# Distance to the site's neighbours and substitution energy for a set of point defects in crystals that contain niobium

The following table gives the calculated distance to the site's neighbours and substitution energy for each of 7 point defects in crystals that contain niobium. All values were obtained with PET-MAD-S 1.6+D3(BJ) in UPET 0.3.1.

| crystal | crystal structure | defect | mean distance to neighbours (Å) | substitution energy (eV) |
|---|---|---|---|---|
| YNbO4 | P2/c | Pb-doped, cell of 24 atoms | 2.3947 | 8.48 |
| TaNbP4 | Cm | Sn-doped, cell of 36 atoms | 2.8981 | 3.78 |
| LiNbO2 | P6_3/mmc | W-doped, cell of 32 atoms | 2.0954 | 2.43 |
| NbP | I4_1md | W-doped, cell of 36 atoms | 2.4896 | 1.48 |
| Li2NbBiO6 | R-3 | W-doped, cell of 40 atoms | 1.9171 | 0.90 |
| NbS3 | P-1 | Ta-doped, cell of 32 atoms | 2.5448 | 0.13 |
| TaNb3Sb4 | Cm | Ti-doped, cell of 32 atoms | 2.7765 | −0.68 |

No consistent connection between the distance to the site's neighbours and the substitution energy can be discerned in these data. The distance to the site's neighbours ranges from 1.9171 Å for W-doped Li2NbBiO6 to 2.8981 Å for Sn-doped TaNbP4. Averaged over the 3 crystals that contain oxygen, the distance to the site's neighbours is 2.1357 Å. For the remaining crystals the mean is 2.6772 Å.

The defect energies are for neutral defects, with atoms exchanged with the pure elements.